## Band gaps of crystals of space group I-42m

SIESTA calculations with LDA give the band gaps of the 13 crystals of space group I-42m listed here. Structures were relaxed beforehand with PBEsol. Mean atomic masses are taken from the formulas rather than computed.

| crystal | mean atomic mass (u) | band gap (eV) |
|---|---|---|
| ZnAu2SnSe4 | 111.74 | 0.00 |
| SrCaPb2Se6 | 101.59 | 0.00 |
| Zr3HfSe8 | 90.33 | 0.46 |
| FeCu2SnSe4 | 77.19 | 0.00 |
| MnCu2SnSe4 | 77.08 | 0.00 |
| SrCaPb2O6 | 63.81 | 0.20 |
| Zr3HfS8 | 59.05 | 0.71 |
| MnCu2SnS4 | 53.62 | 0.00 |
| Zr3HfO8 | 48.35 | 4.00 |
| SrCaRu2O6 | 42.58 | 0.00 |
| SrCaTi2O6 | 31.94 | 2.16 |
| CaLi2GeO4 | 23.82 | 4.20 |
| CaLi2SiO4 | 18.25 | 5.36 |

Replacing one element by its heavier group neighbours lowers the band gap each time: Zr3HfO8 4.00 eV, Zr3HfS8 0.71 eV, Zr3HfSe8 0.46 eV. Mean atomic mass and band gap tend to move in opposite directions across the table. Compared with MnCu2SnS4, Zr3HfSe8 has a higher mean atomic mass, 90.33 u against 53.62 u, but a larger band gap, 0.46 eV against 0.00 eV.